### On the mean nearest-neighbour distance and surface energy of films that contain sulfur

The table lists the mean nearest-neighbour distance and surface energy of 10 films that contain sulfur, calculated with PET-MAD-S 1.6 in UPET.

\begin{tabular}{lrrrr}
\hline
crystal & crystal structure & film & mean nearest-neighbour distance (Å) & surface energy (J/m²) \\
\hline
CuAgS(010) & Cmcm & 13.4 Å & 2.288 & 0.5 \\
InCuSeS(11-20) & R3m & 6.0 Å & 2.344 & 0.4 \\
GaInS3(10-10) & R32 & 3.7 Å & 2.357 & 0.1 \\
Zn4CdTe2S3(11-20) & R3m & 8.3 Å & 2.366 & 0.3 \\
PbS2(100) & I4/mcm & 9.1 Å & 2.375 & 0.4 \\
KCuS2(100) & Cmcm & 8.1 Å & 2.428 & 0.2 \\
Ag2SnSeS2(100) & Cmc2\_1 & 12.2 Å & 2.440 & 0.2 \\
CuBiSCl2(100) & Cmcm & 8.0 Å & 2.471 & 0.3 \\
Hg2SeS(11-20) & P3m1 & 8.5 Å & 2.516 & 0.2 \\
Ba2ZrS4(100) & I4/mmm & 7.4 Å & 2.676 & 0.6 \\
\hline
\end{tabular}

The values showed no evident connection between mean nearest-neighbour distance and surface energy. Although InCuSeS(11-20) and GaInS3(10-10) were nearly equal in mean nearest-neighbour distance (2.344 Å, 2.357 Å), the surface energy was 0.4 J/m² for InCuSeS(11-20) and 0.1 J/m² for GaInS3(10-10). At the top of the range in mean nearest-neighbour distance stood Ba2ZrS4(100) with 2.676 Å, and at the bottom CuAgS(010) with 2.288 Å.